The table below covers 8 films with (10-10) faces and gives the density of states near the Fermi level and work function of each. r2SCAN calculations in VASP supply every value. The crystal structures come from an earlier relaxation with PBEsol.

| crystal | crystal structure | film | DOS within 0.2 eV of the Fermi level (states/eV per atom) | work function (eV) |
|---|---|---|---|---|
| Tc(10-10) | hcp | 11.8 Å | 0.92 | 4.5 |
| VP(10-10) | NiAs type | 10.7 Å | 0.88 | 4.8 |
| TiWGe(10-10) | P-62m | 18.2 Å | 0.69 | 4.3 |
| Ti2CN(10-10) | R-3m | 5.2 Å | 0.58 | 4.0 |
| Mn3BiSb2(10-10) | – | 10 Å, Bi at the surface | 0.41 | 4.4 |
| TaN(10-10) | – | 8 Å, Ta at the surface | 0.38 | 4.0 |
| Zr2HfCN2(10-10) | P-3m1 | 8.4 Å | 0.34 | 3.6 |
| CuAuSb2(10-10) | P-3m1 | 3.7 Å | 0.23 | 4.1 |

The work function ranges from 3.6 eV for Zr2HfCN2(10-10) to 4.8 eV for VP(10-10). Crystals with a higher density of states near the Fermi level mostly have a larger work function as well. Compare Ti2CN(10-10) with CuAuSb2(10-10): Ti2CN(10-10) has a higher density of states near the Fermi level (0.58 states/eV per atom against 0.23 states/eV per atom), and still its work function is smaller (4.0 eV against 4.1 eV). Averaged over the 3 crystals that contain nitrogen, the work function comes to 3.9 eV. The other crystals give a mean of 4.4 eV.